Formation energy and volume per atom of crystals of space group P-6m2

Here we look at 10 crystals of space group P-6m2. For each one, the formation energy and volume per atom were computed with LDA, using CP2K 2026.2, and the results are collected in the table.

| crystal | formation energy (eV/atom) | volume per atom (Å³) |
|---|---|---|
| Co2AsP | −0.44 | 12.153 |
| Ti4AlGaC2 | −0.82 | 13.108 |
| InAgSn2 | 0.09 | 24.697 |
| InB3N4 | 0.60 | 11.418 |
| Ga2CdSnO6 | −1.38 | 12.323 |
| Mg2PCl | −0.96 | 22.545 |
| GaCuO2 | −1.10 | 11.072 |
| Cd4As2Se | −0.06 | 28.191 |
| Zn2IBr3 | −0.81 | 28.889 |
| Ni2AsP | −0.37 | 12.667 |

Of all the crystals listed, InB3N4 has the highest formation energy and Ga2CdSnO6 the lowest formation energy, with 0.60 eV/atom and −1.38 eV/atom. If you look for a link between volume per atom and formation energy here, you will not find a clear one.

For Co2AsP, the volume per atom is 12.153 Å³ and the formation energy is −0.44 eV/atom. For Ga2CdSnO6, the volume per atom is 12.323 Å³, close to that of Co2AsP, but the formation energy is −1.38 eV/atom. A mean formation energy of −1.10 eV/atom for the 3 crystals that contain gallium stands against −0.28 eV/atom for all the others.